## Computed volume per atom and density for crystals of space group P4/mmm

We calculated the volume per atom and density of 17 crystals of space group P4/mmm with r2SCAN, running the calculations in GPAW 26.7.0. The table gathers the results. The mean atomic mass was not calculated in the usual sense. You can get it from the formula alone.

```
crystal     mean atomic mass (u)  volume per atom (Å³)  density (g/cm³)
SrPb                      147.41                33.710             7.26
AgBiTe2                   143.01                29.760             7.98
CdPb                      159.81                26.672             9.95
PbSnS2                     97.51                25.564             6.33
Ge3SnTe2S2                 81.99                24.830             5.48
CaGe2Sn                    76.01                22.224             5.68
La2Ga8Co                   81.32                19.659             6.87
KCu4Se3                    66.27                19.506             5.64
Li4SeS                     23.13                16.792             2.29
LaYN2                      63.96                16.766             6.33
TiRh                       75.39                14.837             8.44
ZnPt                      130.23                14.236            15.19
HfSnPb2O6                  80.76                13.807             9.71
Ba2HfTiO6                  59.70                13.789             7.19
Ba2TaFeO6                  60.74                13.561             7.44
HfNbCN                     74.35                11.533            10.71
GaAlN2                     31.18                 8.931             5.80
```

As a rough rule, crystals with a larger volume per atom also tend to have a higher mean atomic mass. The trend breaks for Li4SeS and HfNbCN: Li4SeS has a larger volume per atom (16.792 Å³, against 11.533 Å³ for HfNbCN), but the mean atomic mass of Li4SeS is lower, at 23.13 u against 74.35 u. The 3 crystals that contain nitrogen have a mean volume per atom of 12.410 Å³. For the others the mean is 20.639 Å³.